## Films with (010) faces: ionisation energy and band gap from calculations

The table below lists 6 films with (010) faces with their ionisation energy and band gap. All of these values come from PBEsol calculations run in VASP. These calculations use structures that were relaxed with a different method, LDA.

```
crystal          crystal structure             film  ionisation energy (eV)  band gap (eV)
Si2Ge3Sn(010)                 Imm2  6.0 Å, H-capped                     4.2            1.0
LaYSc2O6(010)                   Cm            6.8 Å                     4.4            2.8
Bi3SbTe4S2(010)                 Cm            8.5 Å                     4.6            0.4
AlIn3As4(010)                   Cm           10.5 Å                     5.0            0.8
BiSeI(010)                    Pnma            6.3 Å                     5.4            1.2
NbAlO4(010)                   Cmmm            9.7 Å                     7.1            1.5
```

In this table there is no clear connection between the ionisation energy and the band gap. If you scan the band gap column, the top value belongs to LaYSc2O6(010) with 2.8 eV and the bottom value to Bi3SbTe4S2(010) with 0.4 eV.